Comparing distance to the site's neighbours and maximum gap near the Fermi level across carbon-doped crystals that contain nitrogen

Below, the table shows the distance to the site's neighbours and maximum gap near the Fermi level of 15 carbon-doped crystals that contain nitrogen, as we calculate them with LDA in VASP.

```json
[
  {"crystal": "AlGaB2N4", "crystal structure": "P3m1", "defect": "C-doped, cell of 32 atoms", "mean distance to neighbours (Å)": 1.537, "max. gap near the Fermi level (eV)": 2.62},
  {"crystal": "BN", "crystal structure": "wurtzite", "defect": "C-doped, cell of 36 atoms", "mean distance to neighbours (Å)": 1.572, "max. gap near the Fermi level (eV)": 4.44},
  {"crystal": "AlB5N6", "crystal structure": "Cm", "defect": "C-doped, cell of 48 atoms", "mean distance to neighbours (Å)": 1.609, "max. gap near the Fermi level (eV)": 4.27},
  {"crystal": "Si5GeN8", "crystal structure": "Pm", "defect": "C-doped, cell of 42 atoms", "mean distance to neighbours (Å)": 1.803, "max. gap near the Fermi level (eV)": 2.82},
  {"crystal": "Si3N4", "crystal structure": "P6_3/m", "defect": "C-doped, cell of 28 atoms", "mean distance to neighbours (Å)": 1.805, "max. gap near the Fermi level (eV)": 3.13},
  {"crystal": "MgSiN2", "crystal structure": "Pna2_1", "defect": "C-doped, cell of 32 atoms", "mean distance to neighbours (Å)": 1.819, "max. gap near the Fermi level (eV)": 3.42},
  {"crystal": "Si9Ge3N16", "crystal structure": "P1", "defect": "C-doped, cell of 28 atoms", "mean distance to neighbours (Å)": 1.820, "max. gap near the Fermi level (eV)": 3.23},
  {"crystal": "AlN", "crystal structure": "wurtzite", "defect": "C-doped, cell of 36 atoms", "mean distance to neighbours (Å)": 1.942, "max. gap near the Fermi level (eV)": 3.69},
  {"crystal": "GaAl3N4", "crystal structure": "P3m1", "defect": "C-doped, cell of 32 atoms", "mean distance to neighbours (Å)": 1.943, "max. gap near the Fermi level (eV)": 3.01},
  {"crystal": "Ga3AlN4", "crystal structure": "P3m1", "defect": "C-doped, cell of 32 atoms", "mean distance to neighbours (Å)": 1.944, "max. gap near the Fermi level (eV)": 2.25},
  {"crystal": "MgGeN2", "crystal structure": "Pna2_1", "defect": "C-doped, cell of 32 atoms", "mean distance to neighbours (Å)": 2.023, "max. gap near the Fermi level (eV)": 2.21},
  {"crystal": "AlIn3N4", "crystal structure": "P3m1", "defect": "C-doped, cell of 32 atoms", "mean distance to neighbours (Å)": 2.126, "max. gap near the Fermi level (eV)": 0.21},
  {"crystal": "ZrBrN", "crystal structure": "–", "defect": "C-doped, sheet, cell of 24 atoms", "mean distance to neighbours (Å)": 2.149, "max. gap near the Fermi level (eV)": 1.52},
  {"crystal": "ScGaN2", "crystal structure": "R-3m", "defect": "C-doped, cell of 28 atoms", "mean distance to neighbours (Å)": 2.168, "max. gap near the Fermi level (eV)": 1.07},
  {"crystal": "ScAlInN3", "crystal structure": "P3m1", "defect": "C-doped, cell of 24 atoms", "mean distance to neighbours (Å)": 2.171, "max. gap near the Fermi level (eV)": 1.31}
]
```

Most crystals follow one pattern here: the larger the maximum gap near the Fermi level, the smaller the distance to the site's neighbours. C-doped AlN does not follow this trend. Its maximum gap near the Fermi level is larger than that of C-doped AlGaB2N4 (3.69 eV against 2.62 eV), but its distance to the site's neighbours is larger (1.942 Å against 1.537 Å). For the maximum gap near the Fermi level, we find a mean of 3.78 eV among the 3 crystals that contain boron and a mean of 2.32 eV among the others. The largest maximum gap near the Fermi level we find is that of C-doped BN, 4.44 eV, and the smallest maximum gap near the Fermi level is that of C-doped AlIn3N4, 0.21 eV.